This table collects calculated formation energy, mean nearest-neighbour distance and density for 9 crystals that contain boron, obtained with PBE as implemented in GPAW 26.7.0. Unlike the other columns, the mean atomic mass follows from the formula alone and was not calculated.

```
crystal	formation energy (eV/atom)	mean nearest-neighbour distance (Å)	density (g/cm³)	mean atomic mass (u)
CrB4 (Pnnm)	-0.307	1.7951	4.30	19
CsBC7 (Amm2)	-0.212	1.6473	2.82	25
MgFe2B2 (I4/mmm)	-0.176	2.0893	5.19	32
MnIrB4 (Pmm2)	-0.264	1.9014	9.31	48
NbMnB (P-62m)	-0.606	2.2852	7.88	53
CuPdIr2B2 (Cc)	-0.232	2.1431	13.01	96
ZnCuPd2Ir4B4 (P1)	-0.262	2.1635	12.89	96
ZnPdIr2B2 (Cc)	-0.287	2.1860	12.76	96
LuYIr6BC3 (P-6m2)	-0.077	2.3433	15.36	122
```

On the whole, the mean atomic mass follows the mean nearest-neighbour distance, with a larger mean nearest-neighbour distance usually accompanied by a higher mean atomic mass. This does not hold for NbMnB and CuPdIr2B2. The mean nearest-neighbour distance of NbMnB is larger (2.2852 Å against 2.1431 Å), while its mean atomic mass is lower (53 u against 96 u). Of all entries, LuYIr6BC3 has the largest mean nearest-neighbour distance (2.3433 Å) and CsBC7 the smallest (1.6473 Å).